## Table of calculated energy above the bulk, mean nearest-neighbour distance and band gap: sheets that contain oxygen

The following table gives the energy above the bulk, mean nearest-neighbour distance and band gap of 8 sheets that contain oxygen, as calculated in CP2K with PBE+D3.

| crystal | form | energy above the bulk (J/m²) | mean nearest-neighbour distance (Å) | band gap (eV) |
|---|---|---|---|---|
| Bi2S2O | 2 layers | 0.68 | 2.5315 | 0.713 |
| SnO | 2 layers | 0.44 | 2.2705 | 1.170 |
| Ge2CO2 | 2 layers | 0.39 | 1.8529 | 1.555 |
| ZnSn3O4 | single layer | 0.36 | 2.1293 | 2.537 |
| PbO | 2 layers | 0.35 | 2.2838 | 2.267 |
| Sr2CuI2O2 | 2 layers | 0.31 | 2.5845 | 0.000 |
| ZnSn2O3 | single layer | 0.31 | 2.1216 | 2.375 |
| AlClO | 3 layers | 0.24 | 2.0148 | 5.679 |

In most cases, a larger band gap goes together with a smaller mean nearest-neighbour distance. Compare ZnSn3O4 and Ge2CO2: the band gap is larger for ZnSn3O4 (2.537 eV as opposed to 1.555 eV), yet the mean nearest-neighbour distance of ZnSn3O4 is larger, at 2.1293 Å against 1.8529 Å. Of the crystals in the table, Sr2CuI2O2 has the largest mean nearest-neighbour distance, at 2.5845 Å, and Ge2CO2 has the smallest, at 1.8529 Å.